**Calculated gap between filled and empty levels and maximum atomic spin moment of point defects in crystals that contain lanthanum**

The table below lists the gap between filled and empty levels and maximum atomic spin moment of 14 point defects in crystals that contain lanthanum. I calculate all values with PBE in CP2K 2026.2. I relaxed the crystal structures beforehand with PBEsol, a different method from the one behind these values.

| crystal | crystal structure | defect | gap between filled and empty levels (eV) | max. spin moment of an atom (μB) |
|---|---|---|---|---|
| LaYNb2O8 | C2 | Re-doped, cell of 24 atoms | 0.6 | 1.54 |
| LaTaO4 | Cmc2_1 | N-doped, cell of 24 atoms | 0.8 | 0.80 |
| KLaC4 | C2 | La vacancy, cell of 23 atoms | 0.0 | 0.19 |
| LaGaO3 | R-3c | Ga vacancy, cell of 29 atoms | 0.0 | 0.42 |
| CsLaS2 | R-3m | Cd-doped, cell of 28 atoms | 0.0 | 0.15 |
| LaYO3 | P3m1 | 25% Zr | 0.1 | 0.38 |
| LaLuTa2O8 | C2 | Ta interstitial, cell of 25 atoms | 0.1 | 0.50 |
| LaNbSi2O8 | I-4m2 | Si vacancy (site 1 of 2), cell of 35 atoms | 0.4 | 0.62 |
| LaYTa2O8 | P2 | Ta interstitial, cell of 25 atoms | 0.2 | 0.54 |
| LaFeBi2O6 | R3 | Fe-on-Bi antisite (site 1 of 2), cell of 30 atoms | 0.7 | 4.14 |
| La2O3 | P-3m1 | N-doped, −1% biaxial strain in the (0001) plane, cell of 30 atoms | 0.4 | 0.87 |
| LaAlO3 | R-3c | Fe-doped, cell of 40 atoms | 1.0 | 4.11 |
| LaSc2RuO6 | R3 | 25% Zr | 0.0 | 0.58 |
| LaYAl2O6 | R32 | Pb-doped, cell of 40 atoms | 0.4 | 0.46 |

Of all the crystals here, the Fe-on-Bi antisite in LaFeBi2O6 comes out with the largest maximum atomic spin moment (4.14 μB), while Cd-doped CsLaS2 has the smallest (0.15 μB). I see a tendency for the gap between filled and empty levels to be larger in crystals whose maximum atomic spin moment is larger. LaSc2RuO6 with 25% Zr and LaYO3 with 25% Zr go against this: LaSc2RuO6 with 25% Zr has the larger maximum atomic spin moment (0.58 μB against 0.38 μB), yet its gap between filled and empty levels is smaller, 0.0 eV against 0.1 eV.